The table lists the density and band gap of 7 crystals of space group Imm2, calculated with AM05 in SIESTA 5.4.2.

```
crystal     density (g/cm³)  band gap (eV)
Ga2S3                   3.6            1.4
AlIn2P3                 4.0            1.4
Ga2Se3                  4.9            0.5
SrCaSn2Se6              4.9            0.0
AlIn2As3                5.0            0.4
AlIn2Sb3                5.2            0.3
TiCr3N2                 6.6            0.0
```

The series AlIn2P3 1.4 eV, AlIn2As3 0.4 eV, AlIn2Sb3 0.3 eV differed only in one element, taken from successive rows of the same group, and the band gap declined monotonically. In most cases, a higher density was accompanied by a smaller band gap. An exception was AlIn2As3, whose density of 5.0 g/cm³ exceeded the 4.9 g/cm³ of SrCaSn2Se6, while its band gap of 0.4 eV was larger than the 0.0 eV of SrCaSn2Se6.